**Crystals that contain nitrogen and their calculated volume per atom, formation energy and density of states near the Fermi level**

The table below lists the volume per atom, formation energy and density of states near the Fermi level of 12 crystals that contain nitrogen, all of which were calculated with OFR2 in VASP 6.6.1.

| crystal | structure | volume per atom (Å³) | formation energy (eV/atom) | DOS within 0.2 eV of the Fermi level (states/eV per atom) |
|---|---|---|---|---|
| ZrHf2TiN2 | Amm2 | 14.578 | −1.41 | 0.4 |
| Zr2InN | P6_3/mmc | 17.200 | −1.25 | 0.4 |
| Ti2InN | P6_3/mmc | 14.120 | −1.23 | 0.5 |
| Hf2TiMoN2 | Amm2 | 13.548 | −1.21 | 0.5 |
| MgVN2 | P6_3/mmc | 9.037 | −1.19 | 0.2 |
| V2InN | P6_3/mmc | 12.909 | −0.74 | 0.8 |
| Mg2InN | R-3m | 16.605 | −0.55 | 0.3 |
| Cr2N | P-31m | 9.483 | −0.44 | 1.1 |
| Mo2N | P-31m | 12.119 | −0.40 | 0.6 |
| W2N | P-31m | 12.241 | −0.13 | 0.5 |
| Cd3BN3 | P4/mmm | 13.387 | 0.05 | 0.1 |
| InCd2N | R-3m | 18.502 | 0.29 | 0.4 |

In the present set, the volume per atom varies without any clear dependence on the formation energy. When one element is exchanged for the next one down its group, as in Cr2N −0.44 eV/atom, Mo2N −0.40 eV/atom, W2N −0.13 eV/atom, the formation energy increases at each step.